### Computed elastic constant C12, volume per atom and Young's modulus of crystals of three elements

The following 10 crystals of three elements were calculated with PET-MAD-S 1.6+D3(BJ). The program was UPET 0.3.1. The table shows their elastic constant C12, volume per atom and Young's modulus.

| crystal | structure | C12 (GPa) | volume per atom (Å³) | Young's modulus (GPa) |
|---|---|---|---|---|
| KNaSe | P4/nmm | 15 | 30.44 | 28 |
| LiAsCl6 | R-3 | 11 | 21.68 | 34 |
| NaAgSe | P4/nmm | 24 | 22.79 | 35 |
| Mg3Te2S | I-4m2 | 23 | 29.06 | 43 |
| ZrSn3Se8 | P-3m1 | 36 | 26.02 | 49 |
| Ga4Se3S | P3m1 | 29 | 23.57 | 54 |
| ZrSn3S8 | P-3m1 | 38 | 22.96 | 56 |
| Zn3Te2Se | I-4m2 | 23 | 26.02 | 68 |
| WMoO4 | P-3m1 | 125 | 11.61 | 146 |
| ZnGeN2 | R3m | 112 | 11.39 | 228 |

At the top of the range lies WMoO4, with an elastic constant C12 of 125 GPa. At the bottom lies LiAsCl6, with 11 GPa. A trend is visible. Crystals with a higher Young's modulus mostly show a higher elastic constant C12. Zn3Te2Se is an exception. Its Young's modulus is higher than that of ZrSn3Se8 (68 GPa against 49 GPa). Yet its elastic constant C12, 23 GPa, is lower than that of ZrSn3Se8, 36 GPa. Of the crystals listed, 5 contain selenium. Their mean elastic constant C12 is 25 GPa. The mean for the remainder is 62 GPa.